The outward shift of the neighbours and maximum shift of a host atom of nitrogen vacancies

The following table gathers 13 nitrogen vacancies. For each of them, the outward shift of the neighbours and maximum shift of a host atom were obtained by calculation with PBE in VASP.

| crystal | crystal structure | defect | mean outward shift of neighbours (Å) | max. shift of a host atom (Å) |
|---|---|---|---|---|
| Al5GaAs2N4 | P3m1 | N vacancy (site 3 of 4), cell of 35 atoms | −0.22 | 0.72 |
| NbMoN2 | P-6m2 | N vacancy, cell of 35 atoms | −0.04 | 0.09 |
| Al2Ga2PN3 | Cm | N vacancy (site 3 of 3), cell of 31 atoms | 0.00 | 0.20 |
| ZrHf3N4 | P4/mmm | N vacancy (next to 5 Hf and 1 Zr), cell of 31 atoms | 0.01 | 0.04 |
| Zr2Hf2N3 | R3m | N vacancy (next to 3 Hf and 3 Zr), cell of 27 atoms | 0.03 | 0.08 |
| TaMoN2 | P6_3/mmc | N vacancy, cell of 31 atoms | 0.04 | 0.06 |
| ZrN | NiAs type | N vacancy, cell of 35 atoms | 0.04 | 0.09 |
| YScAlN3 | P3m1 | N vacancy (next to 3 Sc and 3 Y), cell of 23 atoms | 0.05 | 0.06 |
| VMoN2 | P-3m1 | N vacancy, cell of 35 atoms | 0.05 | 0.09 |
| ZrTaCN | R3m | N vacancy, cell of 27 atoms | 0.05 | 0.07 |
| Ge3Sn3N8 | R3 | N vacancy (next to 3 Ge), cell of 27 atoms | 0.05 | 0.22 |
| Sc6GaIn2N9 | P-31m | N vacancy (site 1 of 3), cell of 35 atoms | 0.05 | 0.22 |
| Sc5InN6 | P2/m | N vacancy (site 4 of 4), cell of 23 atoms | 0.07 | 0.08 |

Of all the crystals in the table, the N vacancy in Al5GaAs2N4 has the largest maximum shift of a host atom, 0.72 Å, and the N vacancy in ZrHf3N4 the smallest, 0.04 Å. The maximum shift of a host atom and the outward shift of the neighbours do not appear to be related in any clear way for these crystals. It is useful to split the table. The 3 crystals that contain gallium average 0.38 Å in maximum shift of a host atom, while the others average 0.09 Å.